The table lists the maximum atomic spin moment and density of 8 crystals of three elements. All values were calculated with r2SCAN+rVV10 in VASP.

```
crystal,structure,max. spin moment of an atom (μB),density (g/cm³)
CrCo2Ge,Heusler,2.29,8.80
MnBiO3,R3,4.35,8.54
BiFeO3,P4mm,3.94,8.03
GdAlO3,P3m1,6.75,6.28
VFeO3,R3c,3.88,5.17
Re2Se4Cl5,P1,0.94,4.80
MnSb2F12,P-1,4.62,4.46
NaCrO2,C2/m,2.82,4.44
```

Of all crystals listed, CrCo2Ge has the highest density (8.80 g/cm³). NaCrO2 has the lowest density (4.44 g/cm³). Density and maximum atomic spin moment show no clear relation in this table.